**Volume per atom, band gap and lattice parameter c in crystals of space group P4/nmm that contain arsenic**

I ran LDA calculations in GPAW for 7 crystals of space group P4/nmm that contain arsenic, and the table collects the resulting volume per atom, band gap and lattice parameter c. The mean atomic mass in the table follows from the formula alone, not from any calculation.

\begin{tabular}{lrrrr}
\hline
crystal & volume per atom (Å³) & mean atomic mass (u) & band gap (eV) & c (Å) \\
\hline
LiBeAs & 13.78 & 30.3 & 0.93 & 6.0854 \\
NaMgAs & 21.79 & 40.7 & 1.07 & 7.0090 \\
ScFeAsO & 12.95 & 47.9 & 0.00 & 7.6872 \\
SrZnAsF & 17.90 & 61.7 & 0.63 & 8.8725 \\
ScCuAs2 & 15.90 & 64.6 & 0.00 & 9.1420 \\
YCuAs2 & 17.61 & 75.6 & 0.00 & 9.5823 \\
BaCdAsF & 21.78 & 85.9 & 0.82 & 9.2962 \\
\hline
\end{tabular}

The mean atomic mass and the lattice parameter c largely move in step: the higher the one, the larger the other, as a rule. The tendency does not hold for BaCdAsF compared with YCuAs2. Although the mean atomic mass of BaCdAsF is higher (85.9 u against 75.6 u), its lattice parameter c, 9.2962 Å, is smaller than the 9.5823 Å of YCuAs2. YCuAs2 has the largest lattice parameter c here (9.5823 Å), while LiBeAs sits at the other end with 6.0854 Å. As is usual for LDA, the calculated band gaps are expected to be smaller than measured ones. Because LDA usually gives slightly smaller volumes than measured, the densities here are likely slightly too high.